For 6 films that contain ruthenium, the table gives the density of states near the Fermi level and work function, all calculated in SIESTA 5.4.2 at the vdW-DF level. For the structures, we relied on a prior relaxation with PBEsol.

| crystal | crystal structure | film | DOS within 0.2 eV of the Fermi level (states/eV per atom) | work function (eV) |
|---|---|---|---|---|
| CoNiRu(010) | P2_1/m | 5.1 Å | 1.6 | 4.16 |
| FeRu(0001) | – | 8 Å, Fe at the surface | 1.3 | 4.23 |
| CoRu(0001) | – | 8 Å, Co at the surface | 1.4 | 4.25 |
| Ir3Ru2(001) | – | 10 Å, Ru at the surface | 1.2 | 4.78 |
| IrRu(0001) | – | 8 Å, Ir at the surface | 0.9 | 5.00 |
| RuOsB4(110) | Pmm2 | 7.3 Å | 0.3 | 5.33 |

The density of states near the Fermi level ranges from 0.3 states/eV per atom for RuOsB4(110) up to 1.6 states/eV per atom for CoNiRu(010). On the whole, a larger work function goes along with a lower density of states near the Fermi level in this table. CoRu(0001) and FeRu(0001) go against the trend. With 4.25 eV against 4.23 eV, CoRu(0001) has the larger work function, yet its density of states near the Fermi level of 1.4 states/eV per atom is higher than the 1.3 states/eV per atom of FeRu(0001).